## Calculated maximum zone-centre phonon frequency without LO shift, formation energy, minimum direct gap and minimum optical phonon frequency for crystals of space group Cmmm that contain oxygen

The values in the following table are the maximum zone-centre phonon frequency without LO shift, formation energy, minimum direct gap and minimum optical phonon frequency of 7 crystals of space group Cmmm that contain oxygen. I obtained them from r2SCAN calculations carried out in the unnamed code.

| crystal | max. phonon at Γ, no LO shift (cm⁻¹) | formation energy (eV/atom) | minimum direct gap (eV) | min. optical phonon at Γ (cm⁻¹) |
|---|---|---|---|---|
| Bi4TeSO4 | 468.30 | -0.9789 | 1.5 | -54.9 |
| SiSn2PbO8 | 786.35 | -1.8061 | 0.9 | 95.0 |
| SrZn2O3 | 594.62 | -1.8769 | 1.7 | -97.8 |
| NbSbO4 | 673.52 | -2.0522 | 0.6 | -271.9 |
| TiGeO4 | 826.41 | -2.5598 | 1.7 | 119.4 |
| ZrGeO4 | 805.36 | -2.6572 | 2.0 | 131.8 |
| HfGeO4 | 820.15 | -2.7096 | 2.3 | 137.9 |

I see a general tendency for the maximum zone-centre phonon frequency without LO shift to be lower in crystals whose formation energy is higher. The maximum zone-centre phonon frequency without LO shift of SiSn2PbO8 is higher than that of SrZn2O3 (786.35 cm⁻¹ against 594.62 cm⁻¹), even though SiSn2PbO8 has the higher formation energy (-1.8061 eV/atom against -1.8769 eV/atom).

In the series TiGeO4 -2.5598 eV/atom, ZrGeO4 -2.6572 eV/atom, HfGeO4 -2.7096 eV/atom a single element is replaced by the next one down its group each time, and each replacement lowers the formation energy. The formation energy ranges from -2.7096 eV/atom for HfGeO4 to -0.9789 eV/atom for Bi4TeSO4. The 3 crystals that contain germanium have a mean formation energy of -2.6422 eV/atom. The others average -1.6785 eV/atom. In the table of phonon frequencies, a negative value stands for an imaginary frequency. Where one appears, I take it to mean that the structure is not stable in this form.